The table lists the minimum optical phonon frequency, Poisson's ratio and Young's modulus of 13 crystals of space group Immm, calculated with PET-OMat-S in UPET.

| crystal | min. optical phonon at Γ (cm⁻¹) | Poisson's ratio | Young's modulus (GPa) |
|---|---|---|---|
| Ti2VC3 | 221 | 0.2203 | 443.9 |
| Si3SnO8 | −137 | 0.2503 | 346.4 |
| Ta6NbC7 | 82 | 0.2636 | 445.5 |
| Hf3CN2 | 128 | 0.2367 | 391.8 |
| NbWSi2 | −140 | 0.3360 | 180.7 |
| Ag2Mo | 90 | 0.3789 | 99.3 |
| Fe2WB4 | 147 | 0.2597 | 424.1 |
| NbCr4N5 | −71 | 0.2799 | 290.1 |
| CoIr2Si6 | 91 | 0.3803 | 116.5 |
| Ni4RuSi10 | 82 | 0.3697 | 121.9 |
| VCo2 | 146 | 0.3417 | 182.6 |
| AlRu3 | 18 | 0.2956 | 297.7 |
| NiAg2 | 119 | 0.3721 | 87.4 |

In general, the Young's modulus is lower where the Poisson's ratio is higher, although the trend is not strict. Ta6NbC7 and Hf3CN2 run against this tendency. The Poisson's ratio of Ta6NbC7 is higher (0.2636 against 0.2367), yet its Young's modulus is higher (445.5 GPa against 391.8 GPa). The Young's modulus ranges from 87.4 GPa for NiAg2 to 445.5 GPa for Ta6NbC7. Separating the table into the 3 crystals that contain carbon and the rest gives mean values of Young's modulus of 427.1 GPa and 214.7 GPa, respectively.

Imaginary phonon frequencies appear in the table as negative values. When one occurs, the structure cannot be regarded as stable in this form.